Computed density of states near the Fermi level, distance to the site's neighbours and change in volume per atom of point defects in crystals that contain nitrogen

10 point defects in crystals that contain nitrogen, each with its density of states near the Fermi level, distance to the site's neighbours and change in volume per atom. The numbers come from my r2SCAN calculations in VASP.

| crystal | crystal structure | defect | DOS within 0.4 eV of the Fermi level (states/eV per atom) | mean distance to neighbours (Å) | change in volume (%) |
|---|---|---|---|---|---|
| B3AsN2 | P3m1 | Se-doped, cell of 24 atoms | 0.113 | 2.0146 | 0.44 |
| HfNb5N6 | P-6m2 | 16.7% O | 0.239 | 2.2878 | 0.70 |
| TaNbN2 | Imm2 | 25% B | 0.525 | 2.2562 | 3.98 |
| Na2BrN | P-6m2 | C-doped, cell of 32 atoms | 0.274 | 1.2087 | 1.27 |
| Hf3TiC2N2 | R3m | 8.33% Zr | 0.260 | 2.2906 | 0.30 |
| ScTiN2 | P4/mmm | Al-doped, cell of 32 atoms | 0.279 | 2.0800 | -1.79 |
| Ti5C2N3 | C2/m | Pb-doped, cell of 30 atoms | 0.352 | 2.2839 | 3.58 |
| WN | P6_3mc | In-doped, cell of 32 atoms | 0.379 | 2.3080 | 1.62 |
| La3InN | Pm-3m | 25% C | 0.472 | 2.5896 | 1.53 |
| TiMoN2 | P-6 | 16.7% Nb | 0.159 | 2.1513 | 0.67 |

The change in volume per atom ranges from -1.79 % for Al-doped ScTiN2 to 3.98 % for TaNbN2 with 25% B. The change in volume per atom and the density of states near the Fermi level tend to rise together in this table. One exception: HfNb5N6 with 16.7% O has a larger change in volume per atom than Al-doped ScTiN2, 0.70 % against -1.79 %, but its density of states near the Fermi level is lower, 0.239 states/eV per atom against 0.279 states/eV per atom.